Gathered in the table are 9 films that contain lanthanum, together with their minimum direct gap and ionisation energy as calculated with VASP using PBE.

| crystal | crystal structure | film | minimum direct gap (eV) | ionisation energy (eV) |
|---|---|---|---|---|
| La2ZnP2Te(11-20) | P-6m2 | 9.2 Å | 1.169 | 4.457 |
| LaTaSi2O8(100) | I-4m2 | 10.4 Å | 2.992 | 6.925 |
| LaAl2BiO6(100) | I-42m | 10.7 Å | 2.659 | 6.080 |
| NaLaO2(110) | I4_1/amd | 5.1 Å | 1.145 | 3.043 |
| BaLaGaO4(100) | I4mm | 9.9 Å | 2.047 | 4.358 |
| Ba2LaNbO6(010) | C2/m | 9.2 Å | 2.088 | 5.016 |
| La2O3(0001) | P-3m1 | 18.6 Å | 3.997 | 5.527 |
| Na2La2Sb2O(100) | Imm2 | 9.4 Å | 0.401 | 3.153 |
| La2S2O(010) | Pnma | 4.1 Å | 2.750 | 5.244 |

In most of these crystals a higher ionisation energy is matched by a larger minimum direct gap, although this holds as a tendency rather than a rule. One pair that goes against it is La2ZnP2Te(11-20) and BaLaGaO4(100). Although La2ZnP2Te(11-20) has the higher ionisation energy, 4.457 eV compared with 4.358 eV, its minimum direct gap of 1.169 eV is smaller than the 2.047 eV of BaLaGaO4(100). At one end of the range of minimum direct gaps stands La2O3(0001) with 3.997 eV, at the other Na2La2Sb2O(100) with 0.401 eV.